**Minimum direct gaps of crystals of three elements**

Here you find calculated minimum direct gaps for 7 crystals of three elements. The method is RPBE+D3, and the program is GPAW. The structures used here come from an earlier relaxation with PBEsol, which is another method. The column with mean atomic mass is not a result of the calculations. It follows directly from the formula.

```
crystal           mean atomic mass (u)  minimum direct gap (eV)
Ba3SO2 (I4/mmm)                   79.3                    1.932
InAg7S4 (C2/m)                    83.2                    1.068
MgSnO2 (P2_1/m)                   43.8                    2.421
Ba3TeO2 (I4/mmm)                  95.3                    1.491
Ag2IBr (R3m)                     105.6                    1.255
Si2SnO6 (C222)                    30.1                    3.471
Ba3SeO2 (I4/mmm)                  87.2                    1.857
```

- Compare the mean atomic mass and minimum direct gap columns. Mostly, where the mean atomic mass is higher, the minimum direct gap is smaller.
- Not all crystals follow it. Ba3TeO2 has a higher mean atomic mass than InAg7S4, 95.3 u versus 83.2 u. Its minimum direct gap, however, is larger: 1.491 eV versus 1.068 eV.
- InAg7S4 has the smallest minimum direct gap of all entries. Si2SnO6 has the largest minimum direct gap.
- Down one group, with all else fixed: Ba3SO2 1.932 eV, Ba3SeO2 1.857 eV, Ba3TeO2 1.491 eV. The minimum direct gap decreases at each step.